## Table: density and mean nearest-neighbour distance for crystals that contain lead

For 16 crystals that contain lead, the density and mean nearest-neighbour distance were calculated with the chgnet package at the CHGNet 0.3.0 level. The results are given in the table. The mean atomic mass is not a calculated result. It follows directly from the formula.

```
crystal	structure	density (g/cm³)	mean atomic mass (u)	mean nearest-neighbour distance (Å)
Pb7SeS6	C2/m	7.39	123	2.95
MnPbAsF	P4/nmm	7.89	89	2.52
Sr3PbO	Pm-3m	5.68	97	2.83
TiSnPb2O6	Fm-3m	8.46	68	2.16
HfSnPb2O6	Pmm2	9.29	81	2.15
SnPb2O4	P4_2/mbc	7.69	85	2.14
Hg3WPb3Sb2O14	P321	7.48	82	2.03
Pb2SeS	P4/nmm	7.59	131	2.92
PbF2	Pnma	8.03	82	2.45
Pt3Pb	Cu3Au type	18.64	198	2.92
CaTi2PbO6	P4/mmm	6.00	44	2.11
WSn3Pb3O12	R3	8.22	71	2.09
LuVPb2O6	P4/mmm	8.77	74	2.15
HfAl2PbO6	P-3m1	7.22	54	1.94
TiPbSO2	Amm2	6.30	64	2.15
AlPbH2O2F3	P-1	5.23	36	1.49
```

There is a trend here. As the mean atomic mass goes up, the mean nearest-neighbour distance tends to go up too. Expect some exceptions. The trend does not hold for every pair. Compare Hg3WPb3Sb2O14 with TiPbSO2. The mean atomic mass of Hg3WPb3Sb2O14 is 82 u, that of TiPbSO2 is 64 u. But the mean nearest-neighbour distance of Hg3WPb3Sb2O14 is smaller, at 2.03 Å against 2.15 Å. Another exception is SnPb2O4 compared with TiSnPb2O6. The mean atomic mass of SnPb2O4 is higher (85 u vs. 68 u). Its mean nearest-neighbour distance, however, is smaller (2.14 Å vs. 2.16 Å). In this set, Pb7SeS6 has the largest mean nearest-neighbour distance: 2.95 Å. AlPbH2O2F3 lies at the other end, with 1.49 Å. These results say nothing about whether each crystal can be made. A few of them are known only on paper.